Refractive index at 589 nm, volume per atom and density for a set of crystals of two elements

Table entries give the refractive index at 589 nm, volume per atom and density for 11 crystals of two elements. These values come from LDA calculations carried out in GPAW.

```
crystal,refractive index at 589 nm,volume per atom (Å³),density (g/cm³)
BeO (P4_2/mnm),1.740,7.0,2.9
Ta2Cu3 (P4/nmm),2.225,13.6,13.5
TaAg (CsCl type),2.244,16.8,14.3
HgS (P6_3/mmc),2.957,23.9,8.1
SnTe (rock salt),3.129,30.0,6.8
HgSe (P6_3/mmc),3.375,26.9,8.6
RuSi2 (P4/mmm),3.617,14.0,6.2
Y2Se3 (P-3m1),3.766,24.9,5.5
FeSi2 (P4/mmm),3.966,12.0,5.2
TaP (I4_1md),4.108,15.2,11.6
MoSe2 (P6_3/mmc),4.894,19.3,7.3
```

The refractive index at 589 nm ranges from 1.740 for BeO to 4.894 for MoSe2. The volume per atom does not follow the refractive index at 589 nm in any evident way. The 3 crystals that contain selenium have a mean refractive index at 589 nm of 4.012. For the others, the mean is 2.998.